## Minimum direct gap, effective hole mass and effective electron mass computed for crystals of three elements

The table lists the minimum direct gap, effective hole mass and effective electron mass of 11 crystals of three elements, calculated with LDA in GPAW 26.7.0. Structure relaxation was done separately, with PBE+D3(BJ), before these runs. Unlike the other columns, the mean atomic mass is fixed by the formula alone.

```
crystal   structure  minimum direct gap (eV)  hole mass (mₑ)  electron mass (mₑ)  mean atomic mass (u)
Li2TeO3        C2/c                     3.50            2.34                 1.7                    32
YBiI6            R3                     2.74            1.41                 2.0                   132
LiAlBr4        Cmmm                     2.11            1.06                 0.3                    59
ZnSn3O4        Pmm2                     1.70            0.68                 0.5                    61
ZrSn4S10      P-3m1                     1.36            0.93                 0.5                    59
ZnSnS2           Cm                     1.28            0.32                 0.2                    62
MoTeSe          R3m                     1.28            1.07                 0.5                   101
GaInS2         P3m1                     0.71            0.24                 0.1                    62
In2SeS         C2/m                     0.66            0.25                 0.2                    85
SnPbP2          R3m                     0.56            0.38                 0.4                    97
As4P3Br3         Cm                     0.32            0.70                 0.3                    63
```

The effective electron mass ranges from 0.1 mₑ for GaInS2 to 2.0 mₑ for YBiI6. The effective hole mass and the effective electron mass tend to rise together: a larger effective hole mass usually comes with a larger effective electron mass. The tendency does not hold for LiAlBr4 and ZnSn3O4. Although LiAlBr4 has a larger effective hole mass (1.06 mₑ against 0.68 mₑ), its effective electron mass of 0.3 mₑ is smaller than the 0.5 mₑ of ZnSn3O4. The 4 crystals that contain sulfur have a mean effective electron mass of 0.2 mₑ, the others a mean of 0.8 mₑ.